For 7 crystals of space group C2/m that contain oxygen, the density, refractive index and Debye temperature were calculated with r2SCAN. The calculations were done in the unnamed plane-wave code. The table shows the results.

<table>
<tr><th>crystal</th><th>density (g/cm³)</th><th>long-wavelength refractive index</th><th>elastic Debye temperature (K)</th></tr>
<tr><td>CaMg2Hg3O6</td><td>7.499</td><td>2.124</td><td>254</td></tr>
<tr><td>MgTa2O6</td><td>7.202</td><td>1.964</td><td>391</td></tr>
<tr><td>Ca2MgHg3O6</td><td>7.008</td><td>2.046</td><td>230</td></tr>
<tr><td>Sr4GeSnO8</td><td>5.741</td><td>1.922</td><td>502</td></tr>
<tr><td>Si3GeO8</td><td>4.835</td><td>1.851</td><td>1062</td></tr>
<tr><td>MgNb2O6</td><td>4.557</td><td>2.031</td><td>478</td></tr>
<tr><td>TiO2</td><td>3.717</td><td>2.352</td><td>625</td></tr>
</table>

Si3GeO8 has a Debye temperature of 1062 K. This is the highest Debye temperature in the table. Ca2MgHg3O6 has the lowest Debye temperature, at 230 K. When the density is higher, the Debye temperature is usually lower. The trend does not hold for CaMg2Hg3O6 and Ca2MgHg3O6. CaMg2Hg3O6 has a density of 7.499 g/cm³, while Ca2MgHg3O6 has 7.008 g/cm³. However, CaMg2Hg3O6 has a Debye temperature of 254 K, which is higher than the 230 K of Ca2MgHg3O6. Of the crystals in the table, 4 contain magnesium. Their mean Debye temperature is 338 K. The mean Debye temperature of all others is 730 K.